# Table of shear modulus, longitudinal speed of sound and Debye temperature for crystals of space group P-6m2

The following table holds calculated shear modulus, longitudinal speed of sound and Debye temperature for 8 crystals of space group P-6m2. The calculations used MACE-MPA-0+D3(BJ) and were run in MACE.

| crystal | shear modulus (GPa) | longitudinal speed of sound (km/s) | elastic Debye temperature (K) |
|---|---|---|---|
| MgSc2SiO6 | 47.74 | 8.019 | 547.46 |
| AlGaIn2O6 | 78.78 | 6.762 | 529.29 |
| Lu2ScAlO6 | 77.74 | 6.209 | 479.12 |
| Y2GaInO6 | 63.16 | 6.596 | 469.13 |
| Lu2YGaO6 | 62.21 | 5.609 | 404.45 |
| NaLiS2 | 11.53 | 4.792 | 295.42 |
| CsRbNi2Cl6 | 11.10 | 3.232 | 199.35 |
| AlGaIn2Se6 | 15.37 | 4.029 | 195.03 |

The shear modulus ranges from 11.10 GPa for CsRbNi2Cl6 to 78.78 GPa for AlGaIn2O6. The shear modulus and the longitudinal speed of sound mostly rise together: crystals with a higher shear modulus usually show a higher longitudinal speed of sound. Lu2ScAlO6 and MgSc2SiO6 depart from this pattern. The shear modulus is higher for Lu2ScAlO6 (77.74 GPa) than for MgSc2SiO6 (47.74 GPa), yet the longitudinal speed of sound of Lu2ScAlO6, at 6.209 km/s, is lower than the 8.019 km/s found for MgSc2SiO6. Taking the 5 crystals that contain oxygen as a group, their mean shear modulus is 65.93 GPa, against 12.67 GPa for all others.